This table covers 12 crystals that contain phosphorus. For each, the c/a ratio and volume per atom were computed with PBEsol. The unnamed code was used.

```
crystal                 c/a  volume per atom (Å³)
Sr4P2O (I4/mmm)        3.32                  25.6
InP (wurtzite)         1.64                  25.4
CaCd2P2 (P-3m1)        1.63                  21.6
ZnGeP2 (chalcopyrite)  1.97                  19.7
ZnSiP2 (chalcopyrite)  1.95                  18.7
CaMn2P2 (P-3m1)        1.79                  16.1
NbP (I4_1md)           3.40                  15.9
LaFePO (P4/nmm)        2.16                  15.8
TaP (I4_1md)           3.41                  15.4
TiP (P6_3/mmc)         3.36                  15.0
MoP (P-6m2)            0.99                  14.1
LiFeP (P4/nmm)         1.60                  12.9
```

A clear link between c/a ratio and volume per atom is not seen here.